Calculated mean nearest-neighbour distances of crystals that contain tin

The following table holds results for 19 crystals that contain tin, namely their mean nearest-neighbour distances. These were computed with PBEsol in VASP 6.6.1. The mean atomic mass in the table is not a result of the calculations. It follows directly from the chemical formula.

```
crystal       structure  mean nearest-neighbour distance (Å)  mean atomic mass (u)
SnPb          CsCl type                               3.3135                 163.0
CrSnPb2S6          Amm2                               2.3487                  77.7
HoFe2Sn2         I4/mmm                               2.6908                 102.8
HfTiSiSnO8         Pmmm                               1.9384                  41.8
DyAuSn           P6_3mc                               2.8498                 159.4
Cu2ZnSnS4         I-42m                               2.3010                  54.9
SiSn4              R-3m                               2.6884                 100.6
CdGeSn4Se3S3       P2/m                               2.8284                  82.7
Si7Sn                Pm                               2.3739                  39.4
GeSn2C             P3m1                               2.3307                  80.5
GeSnSe2S2            C2                               2.3080                  68.9
Hf2GeSnO8         I-4m2                               1.8882                  56.4
Sn2PbTe3          P-3m1                               3.1591                 137.9
Ti4GaSn           P-6m2                               2.6681                  63.3
ScMn6Si3Sn3       P-6m2                               2.5559                  62.7
MgSnTeS          P4/mmm                               2.8849                  75.7
BeSn2Pb2Te5        P4mm                               2.9434                 129.9
MgSn2Bi2           R-3m                               3.0490                 135.9
Sn5Se2S3           R-3m                               2.9044                  84.8
```

The mean atomic mass mostly follows the mean nearest-neighbour distance, so that a larger mean nearest-neighbour distance tends to come with a higher mean atomic mass. This does not hold for Ti4GaSn and GeSn2C. Although Ti4GaSn has the larger mean nearest-neighbour distance of the two (2.6681 Å against 2.3307 Å), its mean atomic mass is lower, at 63.3 u against 80.5 u.

At 3.3135 Å, the mean nearest-neighbour distance of SnPb is the largest in this set, while Hf2GeSnO8 has the smallest mean nearest-neighbour distance, 1.8882 Å. Although DyAuSn and CdGeSn4Se3S3 are close in mean nearest-neighbour distance (2.8498 Å and 2.8284 Å), their mean atomic mass is clearly not the same, at 159.4 u for DyAuSn and 82.7 u for CdGeSn4Se3S3.

Whether each of these crystals can be made is not something these calculations show, and some exist only on paper.